For 8 films with (10-10) faces, we calculated the mean nearest-neighbour distance and surface energy with PET-MAD-S 1.6, running UPET. Here is what came out.

| crystal | crystal structure | film | mean nearest-neighbour distance (Å) | surface energy (J/m²) |
|---|---|---|---|---|
| InP(10-10) | wurtzite | 3.6 Å | 2.48 | 0.50 |
| Ti2Ga(10-10) | P6_3/mmc | 7.8 Å | 2.62 | 2.29 |
| AlAs(10-10) | wurtzite | 6.9 Å | 2.39 | 0.73 |
| CsZrBr3(10-10) | P6_3/mmc | 6.9 Å | 2.96 | 0.11 |
| NbN(10-10) | NiAs type | 7.8 Å | 2.16 | 2.34 |
| WSiC2(10-10) | P6_3mc | 13.4 Å | 1.89 | 1.97 |
| CdSe(10-10) | wurtzite | 11.2 Å | 2.60 | 0.32 |
| TaW2(10-10) | CdI2 type | 15.8 Å | 2.68 | 3.52 |

As far as this table goes, the surface energy and the mean nearest-neighbour distance look unrelated.